I computed formation energy and volume per atom for 11 crystals that contain neodymium with PBE, using VASP. The results are in the table. The mean atomic mass follows from the formula alone.

| crystal | formation energy (eV/atom) | volume per atom (Å³) | mean atomic mass (u) |
|---|---|---|---|
| Nd2Tm3In4Co2 (Pbam) | -0.403 | 23.71 | 125 |
| Nd5Tb3Mg2Ni2 (F-43m) | -0.181 | 27.85 | 114 |
| NdNi3Sn9 (R32) | -0.135 | 23.60 | 107 |
| NdLu2CrSe6 (P2_1/m) | -1.788 | 24.25 | 102 |
| NdCo2Ag7 (I4/mmm) | 0.364 | 20.17 | 102 |
| Nd3Y5Zn2Fe2 (F-43m) | -0.079 | 25.11 | 93 |
| NdGa4Ni (Cmcm) | -0.546 | 18.05 | 80 |
| NdO (rock salt) | -2.931 | 15.95 | 80 |
| NdCr4P2 (P4_2/mnm) | -0.492 | 14.68 | 59 |
| Nd2Cr12AsP6 (Pm) | -0.478 | 14.08 | 56 |
| Nd2Mn5B4 (Pbam) | 0.010 | 11.97 | 55 |

Crystals with a larger volume per atom mostly have a higher mean atomic mass too. One exception: Nd3Y5Zn2Fe2 has a larger volume per atom than NdNi3Sn9, 25.11 Å³ against 23.60 Å³, but its mean atomic mass is lower, 93 u against 107 u. Nd5Tb3Mg2Ni2 has the largest volume per atom in the table, 27.85 Å³. Nd2Mn5B4 has the smallest, 11.97 Å³.